## Effective electron mass and effective hole mass of crystals that contain phosphorus

For 9 crystals that contain phosphorus, effective electron mass and effective hole mass were calculated with WC, using GPAW 26.7.0. The table gives the results. Geometries were taken from PBE relaxations done before these calculations. The formula alone gives the mean atomic mass. It is not an output of the calculations.

```
crystal,structure,mean atomic mass (u),electron mass (mₑ),hole mass (mₑ)
Al3In3As4P2,C222,65.6,0.063,0.128
AlGaSbP,I2_12_12_1,62.4,0.078,0.135
Ga3In2P5,Imm2,59.4,0.066,0.162
AlGa2InP4,Cm,50.6,0.216,0.256
Ga6BiPO14,R3m,40.1,0.504,4.136
Al3InP4,Cm,40.0,0.401,0.368
Al3GaB2AsP5,Cm,33.5,0.312,0.326
AlGaBP3,C222_1,33.4,0.337,0.310
B2PN,R3m,16.7,0.400,0.301
```

Sorting by effective hole mass brings out a trend. A larger effective hole mass generally means a larger effective electron mass. Al3GaB2AsP5 and B2PN go against this. Al3GaB2AsP5 has the larger effective hole mass (0.326 mₑ against 0.301 mₑ), yet its effective electron mass is smaller: 0.312 mₑ against 0.400 mₑ. Of all entries, Ga6BiPO14 shows the largest effective electron mass (0.504 mₑ) and Al3In3As4P2 the smallest (0.063 mₑ).